## Calculated net spin moments per atom of crystals that contain manganese

Using FLEUR, I obtained the net spin moments per atom of 17 crystals that contain manganese at the LDA level. These calculated values are listed in the table. For the geometries, I used structures relaxed beforehand with a different method, rev-vdW-DF2. The mean atomic mass follows from the formula and does not depend on the calculations.

```json
[
  {"crystal": "MnI2", "structure": "CdI2 type", "mean atomic mass (u)": 103, "net moment per atom (μB)": 1.667},
  {"crystal": "Mn2Sb2O5", "structure": "P-3m1", "mean atomic mass (u)": 48, "net moment per atom (μB)": 1.091},
  {"crystal": "MnSeS", "structure": "P2/m", "mean atomic mass (u)": 55, "net moment per atom (μB)": 0.863},
  {"crystal": "Mn2BiP2", "structure": "P6_3/mmc", "mean atomic mass (u)": 76, "net moment per atom (μB)": 0.838},
  {"crystal": "MnNiTe2", "structure": "R3m", "mean atomic mass (u)": 92, "net moment per atom (μB)": 0.824},
  {"crystal": "MnNiSe2", "structure": "R3m", "mean atomic mass (u)": 68, "net moment per atom (μB)": 0.783},
  {"crystal": "Mn2SbP2", "structure": "P6_3/mmc", "mean atomic mass (u)": 59, "net moment per atom (μB)": 0.733},
  {"crystal": "MnBi2S4", "structure": "R-3m", "mean atomic mass (u)": 86, "net moment per atom (μB)": 0.714},
  {"crystal": "MnBi2Se4", "structure": "R-3m", "mean atomic mass (u)": 113, "net moment per atom (μB)": 0.714},
  {"crystal": "MnBi2Te4", "structure": "R-3m", "mean atomic mass (u)": 140, "net moment per atom (μB)": 0.714},
  {"crystal": "Mn2Ge2O5", "structure": "P-3m1", "mean atomic mass (u)": 37, "net moment per atom (μB)": 0.629},
  {"crystal": "MnSnS3", "structure": "R3m", "mean atomic mass (u)": 54, "net moment per atom (μB)": 0.540},
  {"crystal": "NbMnI6", "structure": "P-31m", "mean atomic mass (u)": 114, "net moment per atom (μB)": 0.502},
  {"crystal": "NbMnBr6", "structure": "P-31m", "mean atomic mass (u)": 78, "net moment per atom (μB)": 0.501},
  {"crystal": "MnNiS2", "structure": "R3m", "mean atomic mass (u)": 44, "net moment per atom (μB)": 0.484},
  {"crystal": "MnI2", "structure": "C2/m", "mean atomic mass (u)": 103, "net moment per atom (μB)": 0.000},
  {"crystal": "MnBr2", "structure": "C2/m", "mean atomic mass (u)": 72, "net moment per atom (μB)": 0.000}
]
```

In this table I find no clear relation between the net spin moment per atom and the mean atomic mass. In the series MnNiS2 0.484 μB, MnNiSe2 0.783 μB, MnNiTe2 0.824 μB, where only one element changes down a group, the net spin moment per atom rises at every step.